Density and elastic constant C11 of crystals of space group P3m1

The density and elastic constant C11 of 13 crystals of space group P3m1 are tabulated below. I obtained them from calculations with GFN1-xTB, carried out in tblite. I derived the mean atomic mass from each formula. It is not an output of the calculations.

```
crystal     density (g/cm³)  C11 (GPa)  mean atomic mass (u)
Ge7Pb                  5.67         91                  89.5
SiGe7Sn4               5.25         80                  84.3
AlGaInAs3              5.05         93                  72.7
TaWMo2S8               6.49        163                  67.8
GaIn2P3                4.36        111                  65.4
Ga6SbAs2P3             4.51        102                  65.2
Si4Ge7Sn               4.24        103                  61.6
Ga3InAsP3              4.37        117                  61.5
AlGa2In3P6             4.01        110                  58.1
Al6GaBAs8              4.19        112                  52.6
SiGe                   3.62        131                  50.4
Al3Ga3SbP5             3.47        111                  47.2
TaSi5C6                4.65        350                  32.8
```

The elastic constant C11 ranges from 80 GPa for SiGe7Sn4 to 350 GPa for TaSi5C6. The data show an inverse link between mean atomic mass and elastic constant C11, although some crystals may not follow it. One exception is TaWMo2S8: its mean atomic mass is higher than that of AlGa2In3P6 (67.8 u against 58.1 u), yet its elastic constant C11 is higher (163 GPa against 110 GPa).